Calculated Poisson's ratio and Debye temperature of crystals of space group P4mm

Below are 19 crystals of space group P4mm. For each one, unnamed-code calculations at the PBEsol level give the Poisson's ratio and Debye temperature shown.

```
crystal     Poisson's ratio  elastic Debye temperature (K)
Ti3NbCN3              0.232                         871.28
ZrTi2NbN4             0.257                         760.09
HfV3CN3               0.258                         691.72
TiAlWMo               0.285                         423.20
TiAlRhRu              0.289                         497.24
HfTi2MoN4             0.294                         620.01
Ti2TaWN2              0.297                         458.30
TaAlCuAg              0.304                         348.89
TiNbAlW               0.306                         381.74
HfTaNb2N4             0.308                         525.43
Al3NiAgIr             0.310                         387.19
Zr2TaWN2              0.325                         338.21
TiTaMo2               0.328                         357.16
Hf2TaWN2              0.335                         290.08
Zr2Ti2CuAg            0.337                         320.15
Al3NiPtRh             0.345                         381.93
NbAlNiRu              0.355                         389.62
ZrTaNbRu3             0.356                         330.19
Ga2CoNi               0.363                         368.17
```

The Poisson's ratio is highest for Ga2CoNi, at 0.363, and lowest for Ti3NbCN3, at 0.232. In general, a higher Poisson's ratio goes with a lower Debye temperature in this table. The tendency breaks for NbAlNiRu and TaAlCuAg. With 0.355 against 0.304, the Poisson's ratio of NbAlNiRu is higher, yet its Debye temperature (389.62 K) is higher than that of TaAlCuAg (348.89 K). Go down the group in Ti2TaWN2 0.297, Zr2TaWN2 0.325, Hf2TaWN2 0.335, and the Poisson's ratio increases each time. The 4 crystals that contain nickel have a mean Poisson's ratio of 0.343. The others average 0.301.